### Outward shift of the neighbours and maximum shift of a host atom for a set of point defects in crystals that contain germanium

Each row of the table below is one of 15 point defects in crystals that contain germanium. The columns give the outward shift of the neighbours and maximum shift of a host atom, which we calculated with SevenNet-l3i5 in SevenNet 0.13.0.

| crystal | crystal structure | defect | mean outward shift of neighbours (Å) | max. shift of a host atom (Å) |
|---|---|---|---|---|
| GeSnO4 | Pnc2 | O vacancy (next to 2 Ge and 1 Sn), cell of 23 atoms | 0.01 | 0.282 |
| GeSe2 | – | Se-on-Ge antisite, sheet, cell of 36 atoms | 0.08 | 0.091 |
| Si4Ge3Sn | R3m | Si-on-Ge antisite (site 2 of 3), cell of 32 atoms | −0.04 | 0.047 |
| SiGe3Sn2N8 | C2 | Si-on-Ge antisite (site 2 of 2), cell of 28 atoms | −0.10 | 0.110 |
| Si3GeSn2N8 | Pm | N vacancy (site 2 of 8), cell of 27 atoms | 0.14 | 0.440 |
| SiGe | Pmc2_1 | Si vacancy (next to 3 Ge and 1 Si), cell of 23 atoms | −0.28 | 0.338 |
| ZnRu2Ge | P4/mmm | Zn vacancy, cell of 31 atoms | −0.04 | 0.100 |
| Co3NiSi3Ge | R3 | Si vacancy, cell of 31 atoms | −0.01 | 0.164 |
| Mg2SiGeN4 | Pc | Si vacancy, cell of 31 atoms | 0.25 | 0.397 |
| SiGe7 | P3m1 | Ge vacancy (site 4 of 7), cell of 31 atoms | −0.35 | 0.373 |
| Si5Ge2C3 | C2 | C-on-Ge antisite, cell of 30 atoms | −0.36 | 0.417 |
| GeSb2Te4 | R-3m | Te-on-Ge antisite, cell of 28 atoms | 0.10 | 0.100 |
| SiGeO4 | C222_1 | Si vacancy, cell of 23 atoms | −0.22 | 0.509 |
| Si4Ge3C | R3m | Si vacancy (site 2 of 4), cell of 31 atoms | 0.20 | 0.413 |
| Si2GeN4 | Pm | N vacancy (site 1 of 8), cell of 27 atoms | −0.11 | 0.437 |

The outward shift of the neighbours was largest for the Si vacancy in Mg2SiGeN4 at 0.25 Å and smallest for the C-on-Ge antisite in Si5Ge2C3 at −0.36 Å. We also compared the outward shift of the neighbours with the maximum shift of a host atom, but in this table the two showed no clear relation.